### Crystals of space group R32: band gaps

Using FLEUR with PBE, the band gaps were calculated for 7 crystals of space group R32. The table below shows what came out. The crystal structures used here were relaxed beforehand with a different method, r2SCAN. We should keep in mind that the mean atomic mass is not a calculated result. It is simply read off from the formula.

```
crystal	band gap (eV)	mean atomic mass (u)
Ti2TaN3	0.00	53
CaTiAl2O6	2.22	24
Mg5Au	0.00	53
BaTiAl2O6	1.60	34
SrTiAl2O6	1.91	29
CaZrAl2O6	3.74	28
TaNb2N3	0.00	68
```

In this table, a higher mean atomic mass mostly comes with a smaller band gap. We should read this as a tendency, since not every pair of crystals follows it. One exception is given by CaZrAl2O6 and CaTiAl2O6, with values of mean atomic mass of 28 u and 24 u and values of band gap of 3.74 eV and 2.22 eV. Here the crystal with the higher mean atomic mass, CaZrAl2O6, has the larger band gap. A simple series shows a clear trend. In CaTiAl2O6 2.22 eV, SrTiAl2O6 1.91 eV, BaTiAl2O6 1.60 eV, one element is replaced by the next one down its group, and each replacement lowers the band gap. On average, the band gap is 2.37 eV for the 4 crystals that contain oxygen and 0.00 eV for all the others.